**Computed mean nearest-neighbour distance, Fermi velocity and density of states near the Fermi level for crystals that contain niobium**

Below: mean nearest-neighbour distance, Fermi velocity and density of states near the Fermi level for 7 crystals that contain niobium, as calculated with r2SCAN in GPAW 26.7.0. The mean atomic mass was added from the formula and did not come from the calculations.

```
crystal  structure  mean nearest-neighbour distance (Å)  mean Fermi velocity (×10⁵ m/s)  mean atomic mass (u)  DOS within 0.2 eV of the Fermi level (states/eV per atom)
NbS        WC type                               2.5233                             5.8                    62                                                       0.60
TiNbMo2       Imm2                               2.7104                             4.3                    83                                                       0.83
NbMoSi2       R-3m                               2.5155                             4.1                    61                                                       0.83
NbRu        P4/mmm                               2.7460                             4.8                    97                                                       1.11
NbRh          Pmma                               2.7468                             4.2                    98                                                       0.95
Ta3Nb         Cmmm                               2.8638                             4.7                   159                                                       1.35
TaNbRe2       C2/m                               2.7444                             6.5                   162                                                       0.51
```

A higher mean atomic mass tended to go with a larger mean nearest-neighbour distance in this table. One case ran the other way: TaNbRe2, with the higher mean atomic mass (162 u against 98 u for NbRh), had a mean nearest-neighbour distance of 2.7444 Å, smaller than the 2.7468 Å of NbRh. The mean nearest-neighbour distance was largest for Ta3Nb (2.8638 Å) and smallest for NbMoSi2 (2.5155 Å).